## Change in volume per atom, distance to the site's neighbours and substitution energy across point defects in crystals that contain caesium

The rows hold 12 point defects in crystals that contain caesium. Their change in volume per atom, distance to the site's neighbours and substitution energy are calculated values, obtained with PBEsol in Quantum ESPRESSO 7.5.

```
crystal     crystal structure                                                               defect  change in volume (%)  mean distance to neighbours (Å)  substitution energy (eV)
CsRbNiF6                F-43m                                           Sr-doped, cell of 36 atoms                 -4.45                           2.7786                    -3.389
CsRb3H4                 Pm-3m                                            K-doped, cell of 32 atoms                 -2.55                           2.8507                    -0.120
Cs2IF                  P4/mbm                                            S-doped, cell of 32 atoms                 -1.85                           3.9781                     2.589
CsHgSb               P6_3/mmc                                           Ge-doped, cell of 24 atoms                 -1.18                           2.6202                     1.036
Cs2PtF6                 Fm-3m                                           Cu-doped, cell of 36 atoms                 -0.91                           1.8739                     1.546
CsAlO2               I4_1/amd    Si-doped, −1% biaxial strain in the (001) plane, cell of 32 atoms                 -0.51                           1.6449                     2.767
CsCdF3       cubic perovskite                                           Ag-doped, cell of 35 atoms                 -0.30                           2.2402                     3.405
Cs2NaLaCl6              Fm-3m                                           Ca-doped, cell of 40 atoms                 -0.13                           2.6754                     0.372
CsAuTe                   Pmma  As-doped, −2.4% biaxial strain in the (001) plane, cell of 24 atoms                  0.02                           2.4284                     1.371
Cs2TiCl6                Fm-3m                                            S-doped, cell of 36 atoms                  0.14                           2.2929                     2.929
CsO                      Immm                                            N-doped, cell of 32 atoms                  0.56                           1.3567                     2.782
Cs2GeCS                 P-6m2                                           Sb-doped, cell of 35 atoms                  2.84                           2.4567                     0.003
```

No crystal in the table exceeds Ag-doped CsCdF3 in substitution energy, at 3.405 eV. None falls below Sr-doped CsRbNiF6, at -3.389 eV. Crystals with a higher substitution energy tend to have a smaller distance to the site's neighbours. One exception is S-doped Cs2IF. Its substitution energy is higher than that of Sb-doped Cs2GeCS, 2.589 eV against 0.003 eV. Yet its distance to the site's neighbours is larger, 3.9781 Å against 2.4567 Å. Neutral defects only. Each energy assumes atoms are exchanged with the pure elements.